**Crystals of space group Pmn2_1 that contain oxygen: effective hole mass and formation energy**

The table lists the effective hole mass and formation energy of 12 crystals of space group Pmn2_1 that contain oxygen. All values were calculated with PBEsol in VASP 6.6.1.

```
crystal,hole mass (mₑ),formation energy (eV/atom)
TiGeO4,1.66,-2.4669
MoSnO5,2.91,-1.7482
KLaC2O6,2.12,-2.2405
MgCdGe2O6,1.74,-1.8125
SiGeO4,1.27,-2.2811
MgZnO2,0.83,-2.0764
YTi2CuO6,3.84,-2.8462
YTi2AuO6,2.85,-2.6715
Ba2CdHgO4,1.85,-1.7049
GdYSc2O6,0.99,-3.6476
Li3BiO4,1.06,-1.5795
MgGeO2,1.11,-1.7540
```

Of all crystals listed, Li3BiO4 has the highest formation energy (-1.5795 eV/atom). GdYSc2O6 has the lowest formation energy (-3.6476 eV/atom). Within this set, the effective hole mass does not follow the formation energy in any evident way. Of the crystals listed, 3 contain yttrium. These have a mean formation energy of -3.0551 eV/atom, compared with -1.9627 eV/atom for the remainder. MoSnO5 and MgGeO2 have nearly the same formation energy, at -1.7482 eV/atom and -1.7540 eV/atom. Their effective hole masses differ clearly, at 2.91 mₑ and 1.11 mₑ.